## Crystals that contain oxygen and their band gaps

This table collects calculated band gaps for 9 crystals that contain oxygen, obtained with LDA (VWN) as implemented in FLEUR MaX-R8.1. All calculations use structures relaxed beforehand with PBE. The column of mean atomic mass derives from the chemical formula rather than from the calculations.

| crystal | band gap (eV) | mean atomic mass (u) |
|---|---|---|
| LaAlO3 (I4/mcm) | 3.5 | 42.78 |
| La2MgTiO6 (R-3) | 3.1 | 44.60 |
| SrLaInO4 (I4mm) | 2.7 | 57.91 |
| BaO (rock salt) | 2.0 | 76.66 |
| LiLaO2 (P3m1) | 1.9 | 44.46 |
| Ce2ZrO6 (P-3m1) | 1.7 | 51.94 |
| GeSnO4 (Cmmm) | 0.5 | 42.56 |
| SnSO (P4/nmm) | 0.0 | 55.59 |
| NiO (rock salt) | 0.0 | 37.35 |

The 4 crystals that contain lanthanum have a mean band gap of 2.8 eV, while the others average 0.8 eV. No clear connection between band gap and mean atomic mass appears in these data. With LDA (VWN), calculated band gaps tend to fall below the measured values.